Calculated surface energy, net spin moment per atom and mean nearest-neighbour distance for films with (001) faces

Here we look at 8 films with (001) faces. Their surface energy, net spin moment per atom and mean nearest-neighbour distance were calculated with PBEsol, using VASP, and are given in the table.

| crystal | crystal structure | film | surface energy (J/m²) | net moment per atom (μB) | mean nearest-neighbour distance (Å) |
|---|---|---|---|---|---|
| NiCu(001) | C2/m | 12.7 Å | 2.160 | 0.06 | 2.43 |
| Al2CoPt(001) | P2_1 | 14.2 Å | 2.400 | 0.08 | 2.42 |
| Ni2Pt(001) | P2/m | 6.3 Å | 1.798 | 0.58 | 2.50 |
| PrAs(001) | rock salt | 5.9 Å | 0.769 | 0.99 | 2.91 |
| Co5Ni(001) | P2/m | 12.0 Å | 2.576 | 1.48 | 2.41 |
| Co(001) | fcc | 14.0 Å | 2.919 | 1.63 | 2.42 |
| MnFe2(001) | Fmmm | 6.0 Å | 2.960 | 1.71 | 2.37 |
| Fe2Ni(001) | Cmcm | 8.5 Å | 2.701 | 2.01 | 2.43 |

Looking at the surface energy, the two ends are MnFe2(001) (2.960 J/m²) and PrAs(001) (0.769 J/m²). Most of the time, the crystals whose mean nearest-neighbour distance is larger are the ones whose surface energy is lower. Fe2Ni(001) and Al2CoPt(001) depart from this pattern. The mean nearest-neighbour distance is larger for Fe2Ni(001) (2.43 Å) than for Al2CoPt(001) (2.42 Å), yet the surface energy of Fe2Ni(001), at 2.701 J/m², is higher than the 2.400 J/m² found for Al2CoPt(001).